Calculated density of states near the Fermi level, change in volume per atom and distance to the site's neighbours of point defects in crystals that contain nitrogen

The table lists the density of states near the Fermi level, change in volume per atom and distance to the site's neighbours of 13 point defects in crystals that contain nitrogen. All values were calculated with r2SCAN in the unnamed code.

| crystal | crystal structure | defect | DOS within 0.4 eV of the Fermi level (states/eV per atom) | change in volume (%) | mean distance to neighbours (Å) |
|---|---|---|---|---|---|
| HfN | rock salt | 12.5% Zr | 0.275 | 0.488 | 2.2955 |
| HfNbCN | R3m | 25% Zr | 0.320 | 0.459 | 2.2870 |
| WN | WC type | Sr-doped, cell of 36 atoms | 0.358 | 3.819 | 2.3974 |
| Zr2Hf2TiN5 | R3m | Pb-doped, cell of 40 atoms | 0.307 | 2.495 | 2.4419 |
| Hf4Ti3N7 | R-3m | 14.3% P | 0.373 | 7.311 | 2.5433 |
| Hf2Ti4C3N3 | Cm | F-doped, cell of 24 atoms | 0.345 | 1.001 | 2.3297 |
| ZrHfCN | R3m | 12.5% Pb | 0.227 | 2.432 | 2.4902 |
| TiN | rock salt | C-doped, cell of 32 atoms | 0.393 | 0.385 | 2.0996 |
| Y2Sc3N5 | R-3m | 20% O | 0.168 | -0.788 | 2.3296 |
| NbMoN2 | Pmm2 | 25% C | 0.233 | 0.932 | 2.2068 |
| Hf8CN4 | R-3m | W-doped, cell of 52 atoms | 0.420 | -0.699 | 2.2191 |
| Ti2NbN3 | I4/mmm | V-doped, cell of 30 atoms | 0.437 | -1.442 | 2.1163 |
| TaN | WC type | Ti-doped, cell of 36 atoms | 0.221 | -0.468 | 2.2237 |

In most pairs of crystals, the one with the larger distance to the site's neighbours also has the larger change in volume per atom. Y2Sc3N5 with 20% O and NbMoN2 with 25% C go against this tendency. Y2Sc3N5 with 20% O has the larger distance to the site's neighbours, 2.3296 Å against 2.2068 Å. Yet its change in volume per atom is smaller, -0.788 % against 0.932 %. The distance to the site's neighbours ranges from 2.0996 Å for C-doped TiN to 2.5433 Å for Hf4Ti3N7 with 14.3% P.